### Films that contain lithium: work function and density of states near the Fermi level

Here we compare 10 films that contain lithium. For each, the table gives the work function and density of states near the Fermi level. These were calculated with PBEsol, using VASP 6.6.1. Before these calculations, all structures had been relaxed with PBE.

| crystal | crystal structure | film | work function (eV) | DOS within 0.2 eV of the Fermi level (states/eV per atom) |
|---|---|---|---|---|
| LiFeAs(100) | P4/nmm | 7.6 Å | 4.19 | 0.71 |
| LiYGa4(11-20) | P-6m2 | 8.7 Å | 4.26 | 0.58 |
| LiYAlSi2(100) | Imm2 | 4.0 Å | 3.45 | 0.56 |
| Li2HfAg3(110) | – | 13 Å, Hf at the surface | 3.94 | 0.55 |
| LiPt(11-20) | – | 8 Å, Li at the surface | 3.92 | 0.54 |
| Li2InPt3(11-20) | – | 8 Å, In at the surface | 4.36 | 0.49 |
| Li9Al4(110) | P-1 | 4.3 Å | 3.01 | 0.44 |
| Li2AgSn(110) | F-43m | 4.7 Å | 3.83 | 0.41 |
| LiBe2GePb(100) | P4/nmm | 7.9 Å | 3.76 | 0.18 |
| LiBC5(010) | Amm2 | 3.8 Å | 5.68 | 0.17 |

For these crystals, the work function and the density of states near the Fermi level appear unrelated. Li2AgSn(110) and LiBe2GePb(100) are a useful pair. They share nearly the same work function (3.83 eV and 3.76 eV). Yet their density of states near the Fermi level is clearly different (0.41 states/eV per atom and 0.18 states/eV per atom).